For this table we took 10 crystals of space group R3m and ran LDA calculations in CP2K to get their density and mean nearest-neighbour distance. The mean atomic mass column came from the formulas, not from the calculations.

```
crystal    mean atomic mass (u)  density (g/cm³)  mean nearest-neighbour distance (Å)
Pb2SeS                   131.36            8.471                               2.9296
Ge3Bi2Te6                127.40            7.269                               2.9242
Al3InSb4                  85.35            4.778                               2.6552
MgSnAs2                   73.21            4.526                               2.5553
ZnAlAsSe                  61.56            4.637                               2.4097
MgCuPI                    61.43            4.663                               2.5366
ZnCdO2                    52.45            6.453                               1.9970
MgCuPBr                   49.68            4.231                               2.4384
MgCuPCl                   38.57            3.478                               2.3617
Si7C                      26.08            2.535                               2.1594
```

Crystals whose mean nearest-neighbour distance was larger usually had a mean atomic mass that was higher as well, with some exceptions. One exception was MgCuPCl against ZnCdO2. MgCuPCl had the larger mean nearest-neighbour distance (2.3617 Å against 1.9970 Å), yet its mean atomic mass was lower, 38.57 u against 52.45 u. Of all the crystals, Pb2SeS had the largest mean nearest-neighbour distance, 2.9296 Å, and ZnCdO2 had the smallest mean nearest-neighbour distance, 1.9970 Å.